### Computed lattice parameter c and elastic constant C33 of crystals of space group R-3

This table gives the lattice parameter c and elastic constant C33 of 9 crystals of space group R-3. The values are results of calculations with LDA in the unnamed plane-wave code.

| crystal | c (Å) | C33 (GPa) |
|---|---|---|
| YScO3 | 14.436 | 224 |
| ScInO3 | 14.193 | 247 |
| MgSnO3 | 13.925 | 243 |
| MgTiO3 | 13.684 | 285 |
| ScGaO3 | 13.655 | 308 |
| MgGeO3 | 13.597 | 309 |
| ScAlO3 | 13.539 | 344 |
| MgSiO3 | 13.424 | 373 |
| TeSO6 | 12.158 | 391 |

The elastic constant C33 reaches its maximum for TeSO6 and its minimum for YScO3. The two values are 391 GPa and 224 GPa. Crystals with a higher elastic constant C33 tend to have a smaller lattice parameter c. The rule is not strict. Compare ScInO3 and MgSnO3. The elastic constant C33 of ScInO3 is higher, at 247 GPa against 243 GPa. Yet its lattice parameter c is larger: 14.193 Å against 13.925 Å. In the series ScAlO3 344 GPa, ScGaO3 308 GPa, ScInO3 247 GPa, one element is replaced by the next one down its group. With each step, the elastic constant C33 decreases.